**Crystals that contain lithium: elastic constant C13 and minimum optical phonon frequency**

This table contains 9 crystals that contain lithium. Their elastic constant C13 and minimum optical phonon frequency were not taken from experiment but calculated with PBE in SIESTA 5.4.2.

\begin{tabular}{lrr}
\hline
crystal & C13 (GPa) & min. optical phonon at Γ (cm⁻¹) \\
\hline
Li6TeC (P-6m2) & 1 & -150 \\
Li2NiH4 (I4/mmm) & 3 & 220 \\
SrLi4S2Br2 (P4/mmm) & 16 & 34 \\
Li3AuI4 (I4/mmm) & 18 & 28 \\
Li3AuBr4 (I4/mmm) & 21 & 28 \\
Li2CuS2 (P-4m2) & 26 & 149 \\
LiScF4 (R-3m) & 43 & 110 \\
LiRhO2 (R-3m) & 62 & -182 \\
Li2TaSbO6 (R-3) & 102 & -93 \\
\hline
\end{tabular}

In this table, the minimum optical phonon frequency does not follow the elastic constant C13 in any clear way. The highest minimum optical phonon frequency in the table is found for Li2NiH4 (220 cm⁻¹), the lowest for LiRhO2 (-182 cm⁻¹).

A negative value in the frequency column is to be read as an imaginary frequency. It follows that the structure is not stable in this form.